For each of 8 point defects in crystals that contain sulfur, the file records the defect formation energy and density of states near the Fermi level as calculated with PBE+D3(BJ) using GPAW 26.7.0.

| crystal | crystal structure | defect | defect formation energy (eV) | DOS within 0.4 eV of the Fermi level (states/eV per atom) |
|---|---|---|---|---|
| NbMoSe2S2 | P3m1 | Se-on-Mo antisite, cell of 24 atoms | 5.00 | 0.53 |
| TaNbSe3S | P3m1 | Ta vacancy, cell of 23 atoms | 4.05 | 0.58 |
| TaMoSe2S2 | P3m1 | S-on-Se antisite (next to 3 Ta), cell of 24 atoms | −0.65 | 0.35 |
| Pt4Te4Se3S | P3m1 | Se-on-Pt antisite (site 1 of 4), cell of 36 atoms | 1.44 | 0.36 |
| NbMo3S8 | P-6m2 | S vacancy (site 4 of 4), cell of 35 atoms | 2.86 | 0.21 |
| NbWSe2S2 | P3m1 | S-on-W antisite, cell of 24 atoms | 5.21 | 0.55 |
| NbSeS | P-6m2 | Nb vacancy (next to 6 S), cell of 23 atoms | 5.81 | 0.63 |
| TaW3SeS7 | P3m1 | S vacancy (site 5 of 7), cell of 35 atoms | 3.69 | 0.21 |

In most cases, the entries with a higher density of states near the Fermi level are also those with a higher defect formation energy. The trend does not hold for the Se-on-Pt antisite in Pt4Te4Se3S and the S vacancy in TaW3SeS7. Although the Se-on-Pt antisite in Pt4Te4Se3S has the higher density of states near the Fermi level of the two (0.36 states/eV per atom versus 0.21 states/eV per atom), its defect formation energy of 1.44 eV is lower than that of the S vacancy in TaW3SeS7 (3.69 eV). The pure elements serve as the source and sink of exchanged atoms, and all defects are neutral.